### Calculated maximum atomic spin moment and distance to the site's neighbours of palladium-doped crystals

This section records the maximum atomic spin moment and distance to the site's neighbours calculated for 9 palladium-doped crystals. All values came from r2SCAN calculations carried out in the unnamed code.

| crystal | crystal structure | defect | max. spin moment of an atom (μB) | mean distance to neighbours (Å) |
|---|---|---|---|---|
| AlCuO2 | P6_3/mmc | Pd-doped, cell of 32 atoms | 0.35 | 1.9950 |
| Si3N4 | P6_3/m | Pd-doped, cell of 42 atoms | 0.70 | 1.9875 |
| CdSe | wurtzite | Pd-doped, cell of 36 atoms | 0.87 | 2.5339 |
| CuPN2 | I-42d | Pd-doped, cell of 64 atoms | 0.58 | 2.1999 |
| ZnS | wurtzite | Pd-doped, cell of 36 atoms | 0.93 | 2.4058 |
| Ag2O3 | Fdd2 | Pd-doped, cell of 30 atoms | 0.48 | 1.9919 |
| FeNi3 | Cu3Au type | Pd-doped, cell of 32 atoms | 3.24 | 2.5434 |
| FeNi | P4/mmm | Pd-doped, cell of 32 atoms | 3.00 | 2.5711 |
| MnFeNi6 | Fm-3m | Pd-doped, cell of 32 atoms | 3.55 | 2.5535 |

Crystals with a larger distance to the site's neighbours tended to have a larger maximum atomic spin moment as well. This tendency did not hold for Pd-doped AlCuO2 and Pd-doped Si3N4. Although Pd-doped AlCuO2 had the larger distance to the site's neighbours (1.9950 Å against 1.9875 Å), its maximum atomic spin moment of 0.35 μB was smaller than the 0.70 μB of Pd-doped Si3N4. Splitting the table gave a mean distance to the site's neighbours of 2.5560 Å for the 3 crystals that contain iron and of 2.1857 Å for the others.